Overview of crystals that contain antimony with calculated mean nearest-neighbour distance and transverse speed of sound

The table lists the mean nearest-neighbour distance and transverse speed of sound of 15 crystals that contain antimony, calculated with PBE in VASP 6.6.1.

```
crystal,structure,mean nearest-neighbour distance (Å),transverse speed of sound (km/s)
B6Sb3As2P,P31m,2.084,4.37
GaBSbP,R3m,2.155,3.54
Ti4Co4SbAs3,P-43m,2.445,3.47
Ca6SbPCl6,P4/mmm,2.866,3.05
Ga4SbAsP2,Cm,2.435,2.94
Al2SbAs,R3m,2.542,2.92
CoSb3,Im-3,2.539,2.79
AlGa2SbAs2,I-4m2,2.533,2.74
IrSb3,Im-3,2.652,2.59
AlIn2SbP2,I-4m2,2.556,2.52
AlInSbAs,Pmm2,2.617,2.37
Al2GaInSb4,I-42m,2.713,2.35
NaMgSb,P4/nmm,3.010,2.16
Ga2InSb3,P6_3mc,2.727,2.08
CdSb2,Pna2_1,2.839,1.66
```

The highest transverse speed of sound belongs to B6Sb3As2P (4.37 km/s), the lowest to CdSb2 (1.66 km/s). Crystals with a higher transverse speed of sound mostly have a smaller mean nearest-neighbour distance. Counter to this tendency, the mean nearest-neighbour distance of Ca6SbPCl6 (2.866 Å) is larger than that of AlIn2SbP2 (2.556 Å), even though the transverse speed of sound of Ca6SbPCl6 is higher (3.05 km/s vs 2.52 km/s). Among the 5 crystals that contain phosphorus, the mean transverse speed of sound is 3.28 km/s, against 2.51 km/s for all other entries.